# The band gaps of crystals of space group Cmm2

Using SIESTA 5.4.2 with WC, the band gaps were computed for 10 crystals of space group Cmm2. The table below summarises the results. The crystal structures had been relaxed with PBEsol before these calculations were made. No calculation was needed for the mean atomic mass, which was derived from the formula of each crystal.

| crystal | band gap (eV) | mean atomic mass (u) |
|---|---|---|
| MnCdB4H16 | 2.176 | 10 |
| CaCdB4H16 | 4.985 | 10 |
| FeCo | 0.000 | 57 |
| CdCuB4H16 | 0.000 | 11 |
| Zr2HfNbO8 | 0.000 | 48 |
| MgCdB4H16 | 4.489 | 9 |
| ZnCdB4H16 | 3.744 | 11 |
| Li4Mg2SiSn | 0.000 | 28 |
| HfTi2NbO8 | 0.000 | 41 |
| Zr2HfTiO8 | 2.530 | 45 |

- Crystals with a higher mean atomic mass tended to have a smaller band gap.
- This tendency did not hold for Zr2HfTiO8 and CdCuB4H16. Although Zr2HfTiO8 had the higher mean atomic mass (45 u against 11 u), its band gap of 2.530 eV was larger than the 0.000 eV of CdCuB4H16.
- Splitting the table gave a mean band gap of 3.079 eV for the 5 crystals that contain cadmium and of 0.506 eV for the others.